**Gap between filled and empty levels and defect formation energy of point defects in crystals that contain gallium**

The following table summarizes the gap between filled and empty levels and defect formation energy of 18 point defects in crystals that contain gallium, as calculated with VASP 6.6.1 at the PBE+D3(BJ) level.

| crystal | crystal structure | defect | gap between filled and empty levels (eV) | defect formation energy (eV) |
|---|---|---|---|---|
| YGaSe3 | P3m1 | Se vacancy (next to 3 Ga), cell of 34 atoms | 0.42 | 2.971 |
| Ga6In2Se5S3 | P3m1 | Se vacancy (site 5 of 5), cell of 47 atoms | 0.49 | 2.810 |
| Ga8Se7S | P3m1 | Se vacancy (site 2 of 7), cell of 47 atoms | 0.43 | 2.776 |
| Ga2In2TeSe3 | P3m1 | Se vacancy (site 1 of 3), cell of 31 atoms | 0.22 | 2.248 |
| Ga3InTeSe3 | P1 | Se vacancy (site 6 of 6), cell of 31 atoms | 0.30 | 2.088 |
| GaTeCl | Pnnm | H interstitial, cell of 25 atoms | 0.00 | 1.780 |
| Ga3InTe4 | P3m1 | Te-on-In antisite, cell of 32 atoms | 0.00 | 1.648 |
| Ga4TeSeS2 | P3m1 | Ga-on-Te antisite, cell of 32 atoms | 0.00 | 1.634 |
| Ga2TeSe | P3m1 | Cu interstitial, cell of 49 atoms | 0.00 | 1.445 |
| GaIn3TeSe3 | P3m1 | Se interstitial, cell of 33 atoms | 0.36 | 1.396 |
| GaIn3Se3S | P3m1 | Ga interstitial, cell of 33 atoms | 0.00 | 1.285 |
| Ga4TeSe2S | P3m1 | Ga vacancy (site 3 of 4), cell of 31 atoms | 0.00 | 1.213 |
| Ga8Te2Se5S | Pm | S interstitial, cell of 33 atoms | 0.67 | 1.174 |
| GaTlGe2Te2 | R3m | Te vacancy (next to 3 Tl), cell of 23 atoms | 0.00 | 0.748 |
| Ga4Se3S | P3m1 | Se-on-S antisite (site 1 of 2), cell of 48 atoms | 0.90 | 0.239 |
| GaInSe2 | P6_3mc | Ga-on-In antisite, cell of 32 atoms | 0.41 | -0.229 |
| Ga4Te2SeS | P3m1 | Se-on-Te antisite (site 3 of 4), cell of 48 atoms | 0.03 | -0.640 |
| Ga3InS4 | P3m1 | O interstitial, cell of 33 atoms | 1.33 | -2.254 |

When the defect formation energy is compared with the gap between filled and empty levels, no clear pattern emerges. The mean gap between filled and empty levels amounts to 0.14 eV for the 11 crystals that contain tellurium and to 0.57 eV for the others. Neutral defects are assumed throughout, and the pure elements serve as the reservoir with which atoms are exchanged.